# Volume per atom and maximum zone-centre phonon frequency without LO shift, computed for crystals of space group C2

Below you'll find the volume per atom and maximum zone-centre phonon frequency without LO shift of 11 crystals of space group C2. Everything was calculated in VASP 6.6.1 at the PBEsol level.

| crystal | volume per atom (Å³) | max. phonon at Γ, no LO shift (cm⁻¹) |
|---|---|---|
| B3BiO6 | 11.59 | 1456.8 |
| Si3CO8 | 11.75 | 1174.7 |
| Ti3GeO8 | 23.39 | 1016.5 |
| HfTi2O6 | 20.84 | 972.6 |
| ZrTi2O6 | 21.08 | 956.3 |
| AgAsO2 | 16.21 | 740.6 |
| K2GeSnO4 | 16.93 | 689.7 |
| AlIn4As3N2 | 20.81 | 623.7 |
| ZrHfSe2S2 | 30.10 | 376.3 |
| Ga2In3P5 | 23.11 | 360.5 |
| Ga2In3Sb5 | 32.08 | 202.5 |

Volume per atom and maximum zone-centre phonon frequency without LO shift mostly pull in opposite directions in this table. It doesn't hold for Ti3GeO8 compared with K2GeSnO4. Its volume per atom is larger (23.39 Å³ against 16.93 Å³), yet its maximum zone-centre phonon frequency without LO shift, at 1016.5 cm⁻¹, is higher than that of K2GeSnO4, at 689.7 cm⁻¹. There's a further exception with AgAsO2 and HfTi2O6. The volume per atom of HfTi2O6 (20.84 Å³) is larger than that of AgAsO2 (16.21 Å³), and yet the maximum zone-centre phonon frequency without LO shift of HfTi2O6, 972.6 cm⁻¹, is higher than that of AgAsO2, 740.6 cm⁻¹.